This covers 6 point defects in crystals that contain lead. The distance to the site's neighbours and change in volume per atom in the table were all obtained from PET-MAD-S 1.6+D3(BJ) calculations in UPET.

```
crystal      crystal structure                      defect  mean distance to neighbours (Å)  change in volume (%)
PbO                     P4/nmm                      25% Ag                             2.14                -9.515
Pd3Pb2S2                  R-3m                      25% As                             2.63                -2.456
LiGaPb2O6                P-31m   V-doped, cell of 30 atoms                             1.98                -1.924
Ba2HfPbO6                Fm-3m  Sb-doped, cell of 40 atoms                             2.03                -1.582
Si3Ge6SnPb2               P31m  Sb-doped, cell of 36 atoms                             2.63                -0.269
SiPbC2                    P3m1                    11.1% Ga                             2.12                 1.073
```

In this set, knowing the distance to the site's neighbours doesn't tell you much about the change in volume per atom. A similar distance to the site's neighbours doesn't mean a similar change in volume per atom here. PbO with 25% Ag and SiPbC2 with 11.1% Ga have 2.14 Å and 2.12 Å, but -9.515 % and 1.073 %.